Calculated minimum direct gaps for crystals that contain oxygen

Using VASP with PBE+U, I calculated the minimum direct gaps of 11 crystals that contain oxygen, as listed below. The structures were not relaxed in these runs, as that had already been done with PBEsol. The mean atomic mass was derived from the formula rather than from the runs.

```
crystal             mean atomic mass (u)  minimum direct gap (eV)
Ge3PbO8 (Cmmm)                        46                    0.341
SnO2 (P4_2/nmc)                       50                    1.066
BaNaZrBiO6 (F-43m)                    56                    1.444
Nb2O5 (Cmmm)                          38                    2.245
TiSi3O8 (Cmmm)                        22                    2.288
V2O5 (Pmmn)                           26                    2.636
Ti2SnPb3O9 (Cmmm)                     65                    2.733
BaSrHfTiO6 (F-43m)                    55                    2.907
TiO2 (P4_2/nmc)                       27                    2.924
ZrHf3O8 (Cmmm)                        63                    3.817
ZrO2 (P4_2/nmc)                       41                    4.171
```

The minimum direct gap ranged from 0.341 eV for Ge3PbO8 up to 4.171 eV for ZrO2. Plotting the mean atomic mass against the minimum direct gap for these crystals gave no clear pattern. A close pair in minimum direct gap was BaSrHfTiO6 and TiO2, at 2.907 eV and 2.924 eV. Their mean atomic mass was not close at all: 55 u and 27 u.